Values for minimum direct gaps of 16 crystals of space group P-3m1 come from G0W0@PBE calculations run in VASP 6.6.1. The structures were relaxed with PBE+D3(BJ) beforehand. The mean atomic mass is not a computed result, it follows from the formula.

| crystal | mean atomic mass (u) | minimum direct gap (eV) |
|---|---|---|
| HfPtSe2S2 | 99.3 | 1.48 |
| HfSnSe4 | 102.2 | 1.51 |
| NiO2 | 30.2 | 1.76 |
| GaInS2 | 62.2 | 1.93 |
| PtSnS4 | 73.7 | 1.93 |
| PtSn2S6 | 69.4 | 2.16 |
| WSeS | 98.3 | 2.18 |
| Ga2SeS | 62.6 | 2.21 |
| HfSn2S6 | 67.6 | 2.35 |
| Al2InN3 | 35.1 | 2.75 |
| Al2S3 | 30.0 | 2.89 |
| Al2SeS | 41.2 | 3.28 |
| ZrSnO4 | 45.7 | 3.70 |
| HfSnO4 | 60.2 | 3.87 |
| ZrMo2O8 | 37.4 | 5.01 |
| Li2MgO2 | 14.0 | 7.73 |

Li2MgO2 tops the table in minimum direct gap with 7.73 eV, while HfPtSe2S2 sits at the bottom with 1.48 eV. A higher mean atomic mass usually goes with a smaller minimum direct gap.

Compare HfSn2S6 and NiO2: the mean atomic mass of HfSn2S6 is higher (67.6 u against 30.2 u), while its minimum direct gap is larger (2.35 eV against 1.76 eV). For the 5 entries that contain oxygen, the minimum direct gap averages 4.41 eV. The remaining ones average 2.24 eV.